### Crystals of space group I-42d: formation energy and volume per atom

This table brings together 17 crystals of space group I-42d and reports their formation energy and volume per atom, which we compute with PET-MAD-S 1.6 in UPET. Unlike the other columns, the mean atomic mass needs no calculation, since the formula fixes it.

| crystal | formation energy (eV/atom) | mean atomic mass (u) | volume per atom (Å³) |
|---|---|---|---|
| InCuTe2 | -0.37 | 108.39 | 30.27 |
| InAgSe2 | -0.53 | 95.16 | 27.99 |
| CdSnP2 | -0.18 | 73.27 | 25.54 |
| MgGeAs2 | -0.35 | 61.69 | 24.80 |
| SiSnAs2 | 0.12 | 74.16 | 24.44 |
| MgGeP2 | -0.40 | 39.72 | 22.18 |
| ZnSiAs2 | -0.28 | 60.83 | 21.52 |
| Cu2TeS | -0.20 | 71.69 | 20.76 |
| LiGaS2 | -1.22 | 35.20 | 20.00 |
| AgBSe2 | -0.14 | 69.16 | 19.13 |
| BSi2As | -0.10 | 35.48 | 16.23 |
| ScInN2 | -0.98 | 46.95 | 15.11 |
| CaGeN2 | -0.82 | 35.18 | 13.19 |
| GeSiC2 | 0.00 | 31.18 | 11.13 |
| NaPN2 | -0.84 | 20.49 | 10.70 |
| MgSiN2 | -1.36 | 20.10 | 10.57 |
| HfSi2N4 | -1.36 | 41.53 | 10.42 |

Of all entries, InCuTe2 shows the largest volume per atom (30.27 Å³), while HfSi2N4 shows the smallest (10.42 Å³). The table shows a tendency for the volume per atom to increase along with the mean atomic mass.

AgBSe2 and MgGeP2 run against this trend: AgBSe2 has the higher mean atomic mass (69.16 u against 39.72 u), yet its volume per atom is smaller, 19.13 Å³ against 22.18 Å³. Of the crystals in the table, 5 contain nitrogen. Their mean volume per atom is 12.00 Å³, against 22.00 Å³ for the remainder.